## Comparing crystals that contain tungsten by mean nearest-neighbour distance, minimum optical phonon frequency and maximum zone-centre phonon frequency without LO shift

Here we collect 9 crystals that contain tungsten and their mean nearest-neighbour distance, minimum optical phonon frequency and maximum zone-centre phonon frequency without LO shift. Every value was calculated with PBE, using the unnamed code.

```
crystal,structure,mean nearest-neighbour distance (Å),min. optical phonon at Γ (cm⁻¹),"max. phonon at Γ, no LO shift (cm⁻¹)"
Ta2W,P-3m1,2.809,115.81,162.42
WMoSi2Ge2,Cm,2.642,129.34,358.54
HfWSiC,Pmmm,2.410,-202.48,480.10
Nb2CrWN2,P4mm,2.119,123.85,572.91
Hf3Al2W3C4,P-3m1,2.295,46.79,668.85
WN,wurtzite,2.002,85.80,697.80
HfWO4,P-1,2.058,115.85,707.32
IrWO4,P2_1/c,1.972,-151.86,715.22
In2WO6,P4_2/mnm,1.987,58.90,799.48
```

On the whole, the mean nearest-neighbour distance and the maximum zone-centre phonon frequency without LO shift move in opposite directions: a larger mean nearest-neighbour distance tends to come with a lower maximum zone-centre phonon frequency without LO shift. Hf3Al2W3C4 and Nb2CrWN2 go the other way. Although the mean nearest-neighbour distance of Hf3Al2W3C4 (2.295 Å) is larger than that of Nb2CrWN2 (2.119 Å), the maximum zone-centre phonon frequency without LO shift of Hf3Al2W3C4 (668.85 cm⁻¹) is higher than that of Nb2CrWN2 (572.91 cm⁻¹). Ta2W comes out with the largest mean nearest-neighbour distance, at 2.809 Å, while IrWO4 has the smallest mean nearest-neighbour distance, at 1.972 Å.

Where a phonon frequency in the table is negative, read it as imaginary. It tells us the structure isn't stable in this form. Keep in mind that these calculations say nothing about whether every crystal here can be made. Some are known only on paper.